### Calculated maximum instantaneous d-shell moment, quasiparticle mass enhancement and Sommerfeld coefficient for crystals that contain platinum

Using w2dynamics at the PBEsol+DMFT level, we computed the maximum instantaneous d-shell moment, quasiparticle mass enhancement and Sommerfeld coefficient of 7 crystals that contain platinum. The table collects these results. We did not relax the structures again, since they had already been relaxed with PBEsol. The calculations assume a paramagnet at 600 K. Unlike the other values, the mean atomic mass needs no calculation beyond the formula.

```
crystal	structure	max. instantaneous moment of a d shell (μB)	mean atomic mass (u)	mass enhancement	Sommerfeld coefficient γ (mJ/(K²·mol of atoms))
Co3Ni2Pt	I4_1/amd	1.7	81.5	2.7	21.53
Co2NiPt	Amm2	1.7	92.9	2.4	20.36
CrPt	P4/mmm	2.6	123.5	2.8	10.60
Cr3Pt2W3	R32	2.1	137.2	1.6	5.41
AgPtMo6	Pm-3	1.8	109.8	1.1	2.05
PdPt3Se8	R-3	0.9	110.3	1.0	1.21
PdPtSe4	P2_1/c	0.9	102.9	1.0	1.00
```

No crystal in the table exceeds Co3Ni2Pt in Sommerfeld coefficient (21.53 mJ/(K²·mol of atoms)), and none falls below PdPtSe4 (1.00 mJ/(K²·mol of atoms)). Compare the Sommerfeld coefficient with the quasiparticle mass enhancement: where one is larger, the other is usually larger too. A counterexample is found in Co3Ni2Pt and CrPt: 21.53 mJ/(K²·mol of atoms) against 10.60 mJ/(K²·mol of atoms) in Sommerfeld coefficient, so Co3Ni2Pt has the larger Sommerfeld coefficient, but 2.7 against 2.8 in quasiparticle mass enhancement, so its quasiparticle mass enhancement is smaller.